The Poisson's ratio, longitudinal speed of sound and transverse speed of sound of 14 crystals that contain barium in this table come from LDA calculations in the unnamed code. Unlike the other columns, mean atomic mass needs no calculation beyond the formula.

| crystal | structure | Poisson's ratio | longitudinal speed of sound (km/s) | mean atomic mass (u) | transverse speed of sound (km/s) |
|---|---|---|---|---|---|
| Ba4I7Cl | Pm | 0.3401 | 2.781 | 122.76 | 1.4 |
| Ba4I5Cl3 | Pm | 0.3192 | 3.033 | 107.51 | 1.6 |
| Ba2Se3S | Pc | 0.3555 | 3.383 | 90.61 | 1.6 |
| Ba4Se3S5 | P1 | 0.3632 | 3.620 | 78.88 | 1.7 |
| Ba4ICl7 | Pm | 0.3330 | 3.666 | 77.03 | 1.8 |
| BaBiAsO6 | P312 | 0.3207 | 4.925 | 57.47 | 2.5 |
| BaLaZr2O6 | Fm-3m | 0.3552 | 6.282 | 55.47 | 3.0 |
| BaSrHf2O6 | Fm-3m | 0.2494 | 6.358 | 67.79 | 3.7 |
| BaSrNb2O6 | Fm-3m | 0.2951 | 7.138 | 50.68 | 3.8 |
| BaLaFe2O6 | Fm-3m | 0.2646 | 6.877 | 48.39 | 3.9 |
| BaSrTiSnO6 | Pmm2 | 0.2507 | 6.785 | 48.75 | 3.9 |
| BaFeO3 | cubic perovskite | 0.2453 | 6.826 | 48.23 | 4.0 |
| Ba2TiRuO6 | P4/mmm | 0.2570 | 7.123 | 51.96 | 4.1 |
| BaLaTi2O6 | Fm-3m | 0.2701 | 7.397 | 46.80 | 4.2 |

- The Poisson's ratio and the transverse speed of sound tend to move in opposite directions: a higher Poisson's ratio mostly comes with a lower transverse speed of sound.
- BaLaZr2O6 does not fit this trend. Its Poisson's ratio is higher than that of Ba4I5Cl3 (0.3552 against 0.3192), yet its transverse speed of sound is higher (3.0 km/s against 1.6 km/s).
- The 9 crystals that contain oxygen have a mean Poisson's ratio of 0.2787, the others one of 0.3422.
- Ba2Se3S and BaLaZr2O6 have nearly the same Poisson's ratio, 0.3555 and 0.3552, but their transverse speed of sound differs clearly: 1.6 km/s against 3.0 km/s.
- Poisson's ratio ranges from 0.2453 for BaFeO3 to 0.3632 for Ba4Se3S5.

Whether each of these crystals can be made is beyond what these calculations show. Some are known only on paper.